The entropy at 298 K and lattice parameter b of crystals of space group Cm

Below are calculated entropy at 298 K and lattice parameter b for 8 crystals of space group Cm. The calculations used r2SCAN and ran in VASP. These are calculated results. They do not show whether all of the crystals can be made, and some of them exist only on paper.

```
crystal,entropy at 298 K (J/(K·mol of atoms)),b (Å)
GaAlN2,13,3.15
Ga3AlN4,14,3.17
Ga3InN4,18,3.27
GaInN2,19,3.36
B3SbAsP,15,3.43
Ga3SbAsP,32,4.06
Al3SbAsP,27,4.08
In3SbAsP,38,4.38
```

Crystals with a larger lattice parameter b mostly have a higher entropy at 298 K as well. The rule is not strict, though. B3SbAsP and Ga3InN4 go against the trend. The lattice parameter b is 3.43 Å for B3SbAsP and 3.27 Å for Ga3InN4. But the entropy at 298 K is 15 J/(K·mol of atoms) for B3SbAsP and 18 J/(K·mol of atoms) for Ga3InN4, so it is lower for B3SbAsP. At the top for entropy at 298 K stands In3SbAsP, with 38 J/(K·mol of atoms). At the bottom stands GaAlN2, with 13 J/(K·mol of atoms). The series B3SbAsP 15 J/(K·mol of atoms), Al3SbAsP 27 J/(K·mol of atoms), Ga3SbAsP 32 J/(K·mol of atoms), In3SbAsP 38 J/(K·mol of atoms) swaps one element for the next one down its group. The entropy at 298 K increases at each step. Group the crystals by whether they contain antimony. The 4 that do have a mean entropy at 298 K of 28 J/(K·mol of atoms). The others have 16 J/(K·mol of atoms).